**Results for crystals that contain antimony: density, volume per atom and minimum direct gap**

For 8 crystals that contain antimony, the density, volume per atom and minimum direct gap were computed at the SCAN level with GPAW 26.7.0. The table gives the results.

| crystal | structure | density (g/cm³) | volume per atom (Å³) | minimum direct gap (eV) |
|---|---|---|---|---|
| HfIrSb | half-Heusler | 13.494 | 20.2 | 1.23 |
| ZrIrSb | half-Heusler | 10.902 | 20.6 | 1.90 |
| TiIrSb | half-Heusler | 10.673 | 18.8 | 1.98 |
| TiCoSb | half-Heusler | 7.710 | 16.4 | 2.01 |
| YNiSb | half-Heusler | 7.198 | 20.7 | 1.35 |
| Al3BSb2As2 | Pmm2 | 4.335 | 23.2 | 0.26 |
| Cs2AgSbCl6 | Fm-3m | 3.867 | 30.4 | 2.59 |
| Rb3Sb | Fm-3m | 3.677 | 42.7 | 1.17 |

The volume per atom is largest for Rb3Sb at 42.7 Å³ and smallest for TiCoSb at 16.4 Å³. Crystals with a higher density mostly have a smaller volume per atom. HfIrSb and TiCoSb go against this tendency. HfIrSb has the higher density (13.494 g/cm³ against 7.710 g/cm³), yet its volume per atom, 20.2 Å³, is larger than that of TiCoSb, 16.4 Å³. HfIrSb is denser than TiCoSb although its volume per atom is larger. The reason is that its atoms are heavier on average: 164.2 u against 76.2 u.